The table lists 11 crystals of space group P-3m1 that contain gold together with their volume per atom and formation energy, calculated with r2SCAN in GPAW. The column of mean atomic masses does not derive from the calculations. It follows from the composition given by the formula.

\begin{tabular}{lrrr}
\hline
crystal & volume per atom (Å³) & formation energy (eV/atom) & mean atomic mass (u) \\
\hline
Cu3AuSn4 & 19.7 & -0.038 & 107.81 \\
CsAu3Se2 & 31.6 & -0.531 & 146.96 \\
CsAu3Te2 & 35.8 & -0.464 & 163.17 \\
Ag5AuSn6 & 23.1 & 0.045 & 120.71 \\
In6Au2Sn & 25.6 & -0.200 & 133.51 \\
In4Cu7Au & 15.4 & 0.012 & 91.76 \\
Cu5AuSn6 & 19.3 & -0.025 & 102.25 \\
BaGa2Au3 & 22.6 & -0.512 & 144.61 \\
CsAu3S2 & 30.1 & -0.567 & 131.32 \\
Mg2AlGaAu4 & 18.1 & -0.494 & 116.65 \\
CoAuSn2 & 19.3 & -0.043 & 123.33 \\
\hline
\end{tabular}

A larger volume per atom goes, as a rule, with a higher mean atomic mass. Of CsAu3S2 and BaGa2Au3, it is CsAu3S2 that has the larger volume per atom (30.1 Å³, against 22.6 Å³ for BaGa2Au3). Its mean atomic mass, however, is lower: 131.32 u against 144.61 u. Averaged over the 3 crystals that contain caesium, the volume per atom is 32.5 Å³, compared with 20.4 Å³ for the others. Descending the group in the series CsAu3S2 30.1 Å³, CsAu3Se2 31.6 Å³, CsAu3Te2 35.8 Å³, the volume per atom grows from each member to the next.